# Crystals of two elements compared by maximum atomic spin moments

For a first look at crystals of two elements, the table shows the maximum atomic spin moments of 10 of them, as calculated with HSE06 in the unnamed code. Keep in mind that the structures were first relaxed with PBEsol, and only then were the values calculated with another method. Unlike the other columns, the mean atomic mass is not calculated from the crystal structure but from the formula alone.

```
crystal  structure  max. spin moment of an atom (μB)  mean atomic mass (u)
CrPt        P4/mmm                             3.168                   124
MnTe     NiAs type                             4.272                    91
NdS      rock salt                             3.053                    88
Mn3As        Pm-3n                             3.389                    60
MnNi     CsCl type                             3.990                    57
Fe7Co        Fm-3m                             2.910                    56
MnO       P4_2/mmc                             3.096                    35
MnB       I4_1/amd                             2.632                    33
Ti3O5         Cmcm                             0.641                    28
VO2         rutile                             0.826                    28
```

Of all the crystals in the table, MnTe has the largest maximum atomic spin moment, 4.272 μB, and Ti3O5 has the smallest, 0.641 μB. There is a tendency here: a larger maximum atomic spin moment usually goes along with a higher mean atomic mass. The trend is not followed by MnNi and CrPt. The maximum atomic spin moment of MnNi is larger (3.990 μB, against 3.168 μB for CrPt), while the mean atomic mass of MnNi, at 57 u, is lower than the 124 u of CrPt. NdS and MnO have nearly the same maximum atomic spin moment (3.053 μB and 3.096 μB), but clearly different values of the mean atomic mass: 88 u and 35 u.